The table below lists the minimum optical phonon frequency and mean nearest-neighbour distance of 10 crystals of three elements, all calculated with PET-OMAD-S in UPET 0.3.1.

```
crystal            min. optical phonon at Γ (cm⁻¹)  mean nearest-neighbour distance (Å)
SrTlHg2 (Heusler)                               60                               3.2562
Ag3PtSn4 (P2/m)                                 39                               2.7497
NbSiAs (P4/nmm)                                116                               2.5967
Al4Sb3As (P-43m)                                71                               2.5630
SiGe2Sn (P3m1)                                  50                               2.4942
MgHgS2 (P3m1)                                   41                               2.4753
AlGa4As5 (R3m)                                  41                               2.4528
Ta4Ge3C (Pm)                                  -141                               2.3372
ZrWO5 (I4mm)                                  -162                               1.8712
GeSn2C3 (C2/m)                                  39                               1.8305
```

The mean nearest-neighbour distance ranges from 1.8305 Å for GeSn2C3 up to 3.2562 Å for SrTlHg2. On the whole, the mean nearest-neighbour distance rises along with the minimum optical phonon frequency: where the minimum optical phonon frequency is higher, the mean nearest-neighbour distance is usually larger too. Contrary to this tendency, SiGe2Sn has a higher minimum optical phonon frequency than Ag3PtSn4 (50 cm⁻¹ against 39 cm⁻¹), while its mean nearest-neighbour distance is smaller (2.4942 Å against 2.7497 Å). You will find one more exception when you look at NbSiAs and SrTlHg2: the minimum optical phonon frequency of NbSiAs is higher, 116 cm⁻¹ against 60 cm⁻¹, while its mean nearest-neighbour distance is still smaller, 2.5967 Å compared with 3.2562 Å. A negative number in this table of phonon frequencies does not describe a real vibration with a minus sign but an imaginary frequency, and its presence means the structure would not stay in this form.